The table below lists the distance to the site's neighbours and change in volume per atom of 13 antimony-doped crystals that contain oxygen. I calculated all values with MACE-MPA-0 in MACE 0.3.16.

| crystal | crystal structure | defect | mean distance to neighbours (Å) | change in volume (%) |
|---|---|---|---|---|
| Zr3GeO8 | Cmmm | Sb-doped, cell of 48 atoms | 2.035 | -0.36 |
| Bi2SeO2 | I4/mmm | Sb-doped, cell of 45 atoms | 2.153 | -0.24 |
| HfSnO4 | Cmmm | Sb-doped, cell of 24 atoms | 2.050 | 0.15 |
| Zr3HfO8 | Pmm2 | Sb-doped, cell of 24 atoms | 2.001 | 0.27 |
| Zr2HfTiO8 | I-4 | Sb-doped, cell of 48 atoms | 1.928 | 0.56 |
| SrTiO3 | cubic perovskite | Sb-doped, cell of 35 atoms | 1.987 | 1.59 |
| TiSnO4 | F-43m | Sb-doped, cell of 24 atoms | 1.916 | 2.42 |
| Hf3SiO8 | Immm | Sb-doped, cell of 48 atoms | 2.024 | 2.75 |
| La2SiO5 | P2_1/c | Sb-doped, cell of 32 atoms | 2.024 | 2.80 |
| GeNi2O4 | spinel | Sb-doped, cell of 28 atoms | 1.951 | 3.15 |
| BeO | P4_2/mnm | Sb-doped, cell of 64 atoms | 2.156 | 4.11 |
| MgGaInO4 | R3m | Sb-doped, cell of 28 atoms | 2.210 | 4.97 |
| GeO2 | P4_2/mnm | Sb-doped, cell of 24 atoms | 2.007 | 5.12 |

Knowing the distance to the site's neighbours of a crystal in this table tells me little about its change in volume per atom.